The density and volume per atom of crystals of space group P1

For 18 crystals of space group P1, we calculated the density and volume per atom with PBE, using VASP 6.6.1, and gathered the results in the table. The mean atomic mass is not a calculated result. It follows directly from each crystal's formula.

```
crystal           mean atomic mass (u)  density (g/cm³)  volume per atom (Å³)
B3C                              11.11             2.27                  8.11
Be7S                             11.89             2.01                  9.81
Si2B3                            17.72             3.06                  9.60
MoH3                             24.74             5.98                  6.87
LiTbH4                           28.32             4.62                 10.18
TlH4                             41.68             5.50                 12.59
As                               74.92             4.59                 27.08
RbBr                             82.69             3.16                 43.45
KPrBr4                           83.27             3.96                 34.95
PrYSe3                           93.35             4.28                 36.21
CuI                              95.22             4.44                 35.58
Zn4Ag4SiSnTe6Se4                 96.06             5.44                 29.30
Nb2BeCuAg12                      97.05             9.38                 17.18
TaN                              97.48            14.99                 10.80
In2SbSe3                         98.05             6.13                 26.54
Nb2MoTe6                        116.37             6.81                 28.38
PbS                             119.63             7.31                 27.19
Bi                              208.98             9.55                 36.34
```

Here mean atomic mass and density go hand in hand. Where the mean atomic mass is higher, the density is usually higher too. Compare PrYSe3 with MoH3. PrYSe3 has a higher mean atomic mass, 93.35 u against 24.74 u, and still its density, at 4.28 g/cm³, is lower than that of MoH3, at 5.98 g/cm³. Despite its heavier atoms, PrYSe3 falls behind MoH3 in density. Each of its atoms occupies 36.21 Å³, against 6.87 Å³ in MoH3, and since density is mean atomic mass divided by volume per atom, this is the whole story. No crystal in the table exceeds the density of TaN, at 14.99 g/cm³, and none falls below that of Be7S, at 2.01 g/cm³. A similar mean atomic mass does not guarantee a similar density. Nb2BeCuAg12 and TaN are close in mean atomic mass (97.05 u and 97.48 u) yet differ clearly in density (9.38 g/cm³ and 14.99 g/cm³).